We start from a table of 14 films that contain magnesium. The columns give the minimum direct gap and ionisation energy, which were obtained from PBE calculations run in VASP 6.6.1.

```
crystal             crystal structure    film  minimum direct gap (eV)  ionisation energy (eV)
MgTe2(111)                       Pa-3  12.3 Å                     0.74                   5.581
Mg5Te3Se2(100)                   C2/m   9.2 Å                     1.52                   5.177
NaMgAs(001)                    P4/nmm   7.2 Å                     1.04                   3.013
Mg2Cd2TeSe3(11-20)               P3m1  11.0 Å                     1.71                   5.765
CaMgGe(110)              half-Heusler   4.8 Å                     0.66                   3.302
CsMgCl3(11-20)               P6_3/mmc   7.4 Å                     4.76                   6.774
Mg3SeO2(11-20)                  P-3m1   6.6 Å                     0.72                   4.440
MgSnO3(0001)                      R-3  19.0 Å                     2.79                   6.121
MgHgTeSe(11-20)                   R3m  11.2 Å                     1.12                   5.311
MgO(110)                  zinc blende   6.5 Å                     3.06                   5.555
Mg2CdO3(010)                     Immm   6.7 Å                     1.77                   5.048
MgZnO2(110)                    P4/mmm   6.4 Å                     2.43                   4.570
Mg2PCl(11-20)                    P3m1   9.9 Å                     1.50                   5.047
MgCdS2(11-20)                    P3m1   8.2 Å                     2.49                   6.333
```

In most rows, the minimum direct gap is larger when the ionisation energy is higher. This is a tendency rather than a strict rule. An exception appears with MgTe2(111) and MgZnO2(110). Although MgTe2(111) has the higher ionisation energy (5.581 eV against 4.570 eV), its minimum direct gap of 0.74 eV is smaller than the 2.43 eV of MgZnO2(110). Look at MgTe2(111) next to MgO(110): an ionisation energy of 5.581 eV against 5.555 eV is hardly a difference, but a minimum direct gap of 0.74 eV against 3.06 eV clearly is. Of all the crystals listed, CsMgCl3(11-20) has the highest ionisation energy, 6.774 eV, while NaMgAs(001) has the lowest, 3.013 eV.